**Computed substitution energy and change in volume per atom for a set of aluminium-doped crystals**

This table contains 10 aluminium-doped crystals. For each, the substitution energy and change in volume per atom were calculated with PET-OMat-S in UPET.

<table>
<tr><th>crystal</th><th>crystal structure</th><th>defect</th><th>substitution energy (eV)</th><th>change in volume (%)</th></tr>
<tr><td>NaH</td><td>rock salt</td><td>Al-doped, cell of 32 atoms</td><td>2.2</td><td>3.789</td></tr>
<tr><td>Co3PdSi4</td><td>R3</td><td>Al-doped, cell of 32 atoms</td><td>2.6</td><td>2.797</td></tr>
<tr><td>Mg2SiSnO6</td><td>R3</td><td>Al-doped, cell of 40 atoms</td><td>0.7</td><td>1.653</td></tr>
<tr><td>PdPt3Si4</td><td>Pm</td><td>Al-doped, cell of 32 atoms</td><td>-0.8</td><td>0.244</td></tr>
<tr><td>Mg2ZnO3</td><td>P2/m</td><td>Al-doped, cell of 48 atoms</td><td>-1.9</td><td>0.205</td></tr>
<tr><td>Si3Ge12Sn</td><td>Pm</td><td>Al-doped, cell of 32 atoms</td><td>0.4</td><td>0.131</td></tr>
<tr><td>FeNi4Pd2Pt</td><td>P4mm</td><td>Al-doped, cell of 32 atoms</td><td>-1.6</td><td>-0.689</td></tr>
<tr><td>CdPd5Se</td><td>P4/mmm</td><td>Al-doped, cell of 28 atoms</td><td>-1.3</td><td>-1.217</td></tr>
<tr><td>HfSnS4</td><td>Imma</td><td>Al-doped, cell of 24 atoms</td><td>-0.8</td><td>-2.495</td></tr>
<tr><td>Rb2PbO3</td><td>Cmc2_1</td><td>Al-doped, cell of 36 atoms</td><td>-3.5</td><td>-2.786</td></tr>
</table>

The change in volume per atom ranges from -2.786 % for Al-doped Rb2PbO3 to 3.789 % for Al-doped NaH. In most cases, a larger change in volume per atom goes with a higher substitution energy. Al-doped Mg2ZnO3 and Al-doped HfSnS4 depart from this tendency. The change in volume per atom of Al-doped Mg2ZnO3 is larger (0.205 % against -2.495 %), but its substitution energy is lower (-1.9 eV against -0.8 eV). The energies listed are for neutral defects, taking the pure elements as the source and sink of atoms.